# Work function, density of states near the Fermi level and surface energy for a set of films that contain tungsten

The table lists work function, density of states near the Fermi level and surface energy for 6 films that contain tungsten, calculated with PBE in CP2K 2026.2.

```
crystal,crystal structure,film,work function (eV),DOS within 0.2 eV of the Fermi level (states/eV per atom),surface energy (J/m²)
W3Si4Ge2(010),Fmm2,20.8 Å,4.4,0.4,1.9
WMo3N2(010),Imm2,8.5 Å,3.7,0.6,2.0
NbWSi4(010),Cmmm,12.1 Å,4.4,0.4,2.1
Nb3W2Mo(11-20),P3m1,4.6 Å,4.4,1.2,2.6
TaW(010),Cmmm,6.9 Å,5.0,0.9,2.9
TaWMo(010),Fmm2,6.9 Å,4.8,1.0,2.9
```

Crystals with a larger work function tend to have a higher surface energy. The tendency fails for W3Si4Ge2(010) compared with WMo3N2(010). Its work function is larger (4.4 eV against 3.7 eV), but its surface energy is lower (1.9 J/m² against 2.0 J/m²). No crystal in the table exceeds TaW(010) in work function (5.0 eV), and none falls below WMo3N2(010) (3.7 eV).